## Table of lattice parameter a, band gap, formation energy and density for crystals of space group P-43m

The table below lists the lattice parameter a, band gap, formation energy and density of 8 crystals of space group P-43m, which I calculated with r2SCAN+D4 in the unnamed plane-wave code.

```
crystal    a (Å)  band gap (eV)  formation energy (eV/atom)  density (g/cm³)
Be4SO3    4.0840            3.3                     -2.3028            2.830
Be4S3O    4.5951            3.0                     -1.5413            2.537
CuAg3Br4  6.0596            0.9                     -0.4990            5.275
Cu3AgBr4  5.7705            0.8                     -0.4494            5.342
Cu3AsS4   5.2357            0.0                     -0.3281            4.556
In4SbAs3  6.2033            0.0                     -0.3159            5.605
In4Sb3As  6.4246            0.0                     -0.2412            5.633
Cu3AsSe4  5.5307            0.0                     -0.1749            5.707
```

The lowest density in this set is that of Be4S3O (2.537 g/cm³), and the highest is that of Cu3AsSe4 (5.707 g/cm³). As a rule, though with some exceptions, I find a higher formation energy for crystals whose density is higher. For Be4SO3 and Be4S3O, the trend is reversed: Be4SO3 has the higher density of the two (2.830 g/cm³ and 2.537 g/cm³), but the formation energy of Be4SO3 (-2.3028 eV/atom) is lower than that of Be4S3O (-1.5413 eV/atom).